# Table of maximum atomic spin moment and density of states near the Fermi level for point defects in crystals that contain platinum

Below are 8 point defects in crystals that contain platinum with their maximum atomic spin moment and density of states near the Fermi level, all computed with HSE06 using the unnamed plane-wave code. Geometries come from an earlier relaxation with r2SCAN.

| crystal | crystal structure | defect | max. spin moment of an atom (μB) | DOS within 0.4 eV of the Fermi level (states/eV per atom) |
|---|---|---|---|---|
| Cu3Pt | Cu3Au type | Co-doped, cell of 32 atoms | 2.0 | 0.242 |
| TiPt3 | Cu3Au type | Fe-doped, cell of 32 atoms | 3.1 | 0.301 |
| NbCo4Pt | F-43m | Pt vacancy, cell of 23 atoms | 2.1 | 0.432 |
| MnPt3 | Cu3Au type | Ga-doped, cell of 32 atoms | 4.4 | 0.509 |
| FePt3 | P4/mmm | Ag-doped, cell of 32 atoms | 3.9 | 0.439 |
| MnPt7 | Fm-3m | Mn vacancy, cell of 31 atoms | 4.5 | 0.664 |
| MnPt5P | P4/mmm | N interstitial, cell of 29 atoms | 4.4 | 0.255 |
| CoPtO2 | R-3m | 14.3% Ni | 1.7 | 0.094 |

In this table, a larger maximum atomic spin moment usually comes with a higher density of states near the Fermi level. The tendency fails for the N interstitial in MnPt5P compared with the Pt vacancy in NbCo4Pt. Its maximum atomic spin moment is larger (4.4 μB against 2.1 μB), but its density of states near the Fermi level is lower (0.255 states/eV per atom against 0.432 states/eV per atom). Averaged over the 3 crystals that contain manganese, the density of states near the Fermi level is 0.476 states/eV per atom, against 0.302 states/eV per atom for the rest.